Each row gives volume per atom, formation energy and density of states near the Fermi level for one of 17 crystals that contain silver. The values come from rev-vdW-DF2 calculations in CP2K.

\begin{tabular}{lrrr}
\hline
crystal & volume per atom (Å³) & formation energy (eV/atom) & DOS within 0.2 eV of the Fermi level (states/eV per atom) \\
\hline
AgPt3 (Cu3Au type) & 15.81 & 0.0450 & 0.915 \\
Cu2AgSn (P-6m2) & 18.61 & 0.2126 & 0.424 \\
Li2Ag (R3m) & 17.57 & -0.0792 & 0.363 \\
InCu2Ag (P-6m2) & 18.33 & 0.1980 & 0.340 \\
Ag3Pt (Cu3Au type) & 16.97 & 0.0232 & 0.318 \\
NaAg4Sb2 (R-3m) & 23.14 & -0.0389 & 0.309 \\
GaAg2 (P-62m) & 17.12 & -0.0420 & 0.294 \\
Ag3Au (P4/mmm) & 17.46 & -0.0320 & 0.285 \\
Li2AgSn (F-43m) & 18.14 & -0.3569 & 0.276 \\
Al2Cu5Ag (R-3m) & 13.32 & -0.1051 & 0.272 \\
ZnAg3 (Cu3Au type) & 16.79 & -0.0310 & 0.270 \\
AlCu2Ag (F-43m) & 14.16 & -0.0590 & 0.268 \\
Ag3Au (Cu3Au type) & 17.42 & -0.0493 & 0.266 \\
Ag6SnSb (Pmm2) & 19.67 & 0.0290 & 0.247 \\
Cu2AgSn (F-43m) & 16.82 & 0.1855 & 0.235 \\
YAgSi (P-62m) & 20.02 & -0.6192 & 0.156 \\
LuAgSi (P-62m) & 18.92 & -0.5353 & 0.147 \\
\hline
\end{tabular}

We find no clear trend of the volume per atom with the density of states near the Fermi level in this set. The mean volume per atom is 16.25 Å³ for crystals that contain copper, of which there are 5. For the rest it is 18.25 Å³. The largest volume per atom is found for NaAg4Sb2, with 23.14 Å³. The smallest is found for Al2Cu5Ag, with 13.32 Å³.